Crystals of three elements: electronic permittivity, volume per atom, formation energy and maximum zone-centre phonon frequency without LO shift

Listed here are 6 crystals of three elements together with their electronic permittivity, volume per atom, formation energy and maximum zone-centre phonon frequency without LO shift, each obtained from an LDA calculation in VASP.

| crystal | structure | electronic relative permittivity | volume per atom (Å³) | formation energy (eV/atom) | max. phonon at Γ, no LO shift (cm⁻¹) |
|---|---|---|---|---|---|
| TiPtGe | half-Heusler | 19.20 | 16.963 | -0.9072 | 252.92 |
| Zn2SeS | P3m1 | 6.65 | 20.154 | -0.7642 | 312.90 |
| Ca2CdO3 | P-3m1 | 4.39 | 12.839 | -2.7217 | 506.45 |
| HfTiO4 | I-4m2 | 5.44 | 12.296 | -3.6780 | 703.84 |
| Al3InN4 | Pm-3m | 5.94 | 9.419 | -0.9859 | 753.25 |
| AlCuO2 | R-3m | 5.60 | 9.656 | -2.4231 | 779.07 |

- Zn2SeS shows the highest formation energy in the table (-0.7642 eV/atom), while the lowest belongs to HfTiO4 (-3.6780 eV/atom).
- Where the formation energy is higher, the electronic permittivity is mostly higher as well.
- Not every pair follows the pattern. For Zn2SeS and TiPtGe, the formation energies are -0.7642 eV/atom and -0.9072 eV/atom, so Zn2SeS has the higher formation energy, yet the electronic permittivities are 6.65 and 19.20, and the electronic permittivity of Zn2SeS is the lower one.